Values of minimum direct gap and effective hole mass for crystals of space group R3c

Here we look at 6 crystals of space group R3c. For each one the table gives minimum direct gap and effective hole mass, calculated with r2SCAN using GPAW.

| crystal | minimum direct gap (eV) | hole mass (mₑ) |
|---|---|---|
| CsSnF3 | 4.16 | 1.29 |
| Cu3AsSe3 | 0.93 | 0.86 |
| ScAlO3 | 5.35 | 1.13 |
| Au3AsSe3 | 1.54 | 1.07 |
| CsGeF3 | 4.73 | 1.30 |
| Na3AsSe3 | 2.18 | 1.27 |

The minimum direct gap is largest for ScAlO3 (5.35 eV) and smallest for Cu3AsSe3 (0.93 eV). Sorting the rows by effective hole mass reveals a pattern. Crystals whose effective hole mass is larger tend to have a minimum direct gap that is larger, though not in every case. The tendency does not hold everywhere. Take CsSnF3 and ScAlO3. The effective hole mass of CsSnF3 is 1.29 mₑ and that of ScAlO3 is 1.13 mₑ, so CsSnF3 has the larger effective hole mass. Even so, the minimum direct gap of CsSnF3 is smaller than that of ScAlO3, 4.16 eV compared with 5.35 eV. Of the crystals in the table, 3 contain selenium. These have a mean minimum direct gap of 1.55 eV. The other crystals have a mean of 4.75 eV.